**Crystals of space group P3m1: calculated minimum direct gap, mean nearest-neighbour distance and density**

Using GPAW at the r2SCAN level, the minimum direct gap, mean nearest-neighbour distance and density were computed for 15 crystals of space group P3m1, and the table below reports them.

```
crystal      minimum direct gap (eV)  mean nearest-neighbour distance (Å)  density (g/cm³)
MgZn2S3                         2.92                               2.3452            3.393
KLaMgH6                         3.35                               2.0641            3.283
SrAlGeH                         1.56                               2.1202            4.007
CdPbS2                          2.12                               2.6118            5.346
Si11Ge                          1.22                               2.3618            2.586
CaMg2BiAs                       1.15                               2.8269            4.637
Ga5InAs3P3                      1.16                               2.4120            4.795
HgCdSe2                         0.17                               2.6639            6.675
GaIn2P3                         0.94                               2.4600            4.531
Al3SbP2                         1.24                               2.4173            3.147
MgCdS2                          2.48                               2.4767            3.474
HgPbTe2                         0.78                               2.9163            6.697
Zr2HfPb3Se9                     0.63                               2.6525            6.274
MgZnTe2                         1.84                               2.6843            4.613
SrGaGeH                         0.96                               2.1280            4.970
```

Among all entries, KLaMgH6 shows the largest minimum direct gap and HgCdSe2 the smallest minimum direct gap, with values of 3.35 eV and 0.17 eV respectively. Comparing the columns shows that a smaller minimum direct gap mostly accompanies a higher density, even if the pattern has exceptions. One exception is CdPbS2 compared with GaIn2P3. Although the density of CdPbS2 is higher, at 5.346 g/cm³ against 4.531 g/cm³, its minimum direct gap of 2.12 eV is larger than the 0.94 eV of GaIn2P3. If the crystals that contain magnesium are taken separately, their 5 values of minimum direct gap average 2.35 eV, whereas the others average 1.08 eV.

Some of these crystals exist only on paper, and calculations like these cannot show whether all of them can be made.